Crystals that contain sulfur, calculated volume per atom and elastic constant C13

This memo covers 10 crystals that contain sulfur. Their volume per atom and elastic constant C13 were calculated with VASP 6.6.1 using PBE, and the results are tabulated below. The mean atomic mass is derived from the formula, not from the calculations.

| crystal | structure | volume per atom (Å³) | mean atomic mass (u) | C13 (GPa) |
|---|---|---|---|---|
| ZnCd2Te2S | P3m1 | 30.686 | 96 | 28.31 |
| Mg4Te2SeS | P3m1 | 29.430 | 58 | 28.54 |
| Sn2SeS | R-3m | 26.400 | 87 | 38.08 |
| CdS | wurtzite | 26.110 | 72 | 37.81 |
| CaZnCdS3 | P3m1 | 25.659 | 52 | 34.59 |
| Li2CdSiS4 | I-4 | 21.259 | 35 | 34.51 |
| TaAgS3 | R3c | 20.661 | 77 | 46.76 |
| ZrSiS | P4/nmm | 17.117 | 50 | 77.14 |
| Nb4CS2N | P-3m1 | 13.729 | 58 | 149.91 |
| TiMoCS | P-6m2 | 12.696 | 47 | 145.61 |

At the top of the range for elastic constant C13 is Nb4CS2N, with 149.91 GPa. At the bottom is ZnCd2Te2S, with 28.31 GPa. A larger volume per atom tends to go with a lower elastic constant C13, although not in every case. This does not hold for every pair. Sn2SeS has the larger volume per atom (26.400 Å³ against 21.259 Å³ for Li2CdSiS4), yet its elastic constant C13 is higher: 38.08 GPa against 34.51 GPa. Splitting the table, the 4 crystals that contain cadmium give a mean elastic constant C13 of 33.80 GPa and the others 81.01 GPa.

With PBE, calculated volumes are generally somewhat too large and the densities correspondingly somewhat too low.